Computed elastic constant C44, elastic constant C12 and product of resistivity and mean free path for a set of crystals of three elements

With VASP 6.6.1, the elastic constant C44, elastic constant C12 and product of resistivity and mean free path were computed at the PBEsol level for 9 crystals of three elements, which are collected in the following table.

<table>
<tr><th>crystal</th><th>C44 (GPa)</th><th>C12 (GPa)</th><th>resistivity × mean free path (×10⁻¹⁶ Ω m²)</th></tr>
<tr><td>HfNb2N3 (I4/mmm)</td><td>71.0</td><td>303.6</td><td>6.355</td></tr>
<tr><td>ZrV2C3 (I4/mmm)</td><td>160.0</td><td>182.4</td><td>8.715</td></tr>
<tr><td>Ta2NbMo3 (P4/mmm)</td><td>72.7</td><td>156.6</td><td>6.866</td></tr>
<tr><td>Hf3CN2 (P-3m1)</td><td>212.6</td><td>144.3</td><td>8.394</td></tr>
<tr><td>TiMoC (I4_1md)</td><td>98.4</td><td>141.9</td><td>13.736</td></tr>
<tr><td>Ti3Cu2Mo (P-3m1)</td><td>34.4</td><td>132.2</td><td>10.030</td></tr>
<tr><td>ZrHf2C3 (P-3m1)</td><td>195.5</td><td>123.4</td><td>28.894</td></tr>
<tr><td>AlCoCu (P3m1)</td><td>57.6</td><td>114.2</td><td>9.413</td></tr>
<tr><td>BaPd2Bi2 (P4/mmm)</td><td>18.9</td><td>27.6</td><td>19.157</td></tr>
</table>

In general, a higher elastic constant C12 goes with a smaller product of resistivity and mean free path in this table, although the relation does not hold for every pair. One deviation is found for TiMoC and AlCoCu. The elastic constant C12 is 141.9 GPa for TiMoC and 114.2 GPa for AlCoCu, while the product of resistivity and mean free path is 13.736 ×10⁻¹⁶ Ω m² and 9.413 ×10⁻¹⁶ Ω m², so the product of resistivity and mean free path of TiMoC is larger despite its higher elastic constant C12. At the upper end of the range of product of resistivity and mean free path lies ZrHf2C3 with 28.894 ×10⁻¹⁶ Ω m². At the lower end lies HfNb2N3 with 6.355 ×10⁻¹⁶ Ω m².